### Crystals of two elements: density, mean nearest-neighbour distance and band gap

The table below lists the density, mean nearest-neighbour distance and band gap of 7 crystals of two elements, all calculated with r2SCAN+D3(BJ)-ATM in the unnamed code.

```
crystal   structure  density (g/cm³)  mean nearest-neighbour distance (Å)  band gap (eV)
SnO2       I4_1/amd              6.2                                 2.05            2.4
Ag2S          Pn-3m              5.3                                 2.32            2.0
Te3O4          Pmmm              4.9                                 2.06            0.0
VO2          P2_1/c              5.1                                 1.91            0.0
LiAg3    Cu3Au type              8.4                                 2.84            0.0
YbSe      rock salt              8.6                                 2.90            0.0
ZrAs      rock salt              6.9                                 2.72            0.0
```

No crystal here exceeds YbSe in mean nearest-neighbour distance, which reaches 2.90 Å, and none falls below VO2, at 1.91 Å. There is a general tendency in the table for a larger mean nearest-neighbour distance to go along with a higher density. The tendency does not hold everywhere. Compared with SnO2, Ag2S has a larger mean nearest-neighbour distance (2.32 Å against 2.05 Å) but a lower density (5.3 g/cm³ against 6.2 g/cm³).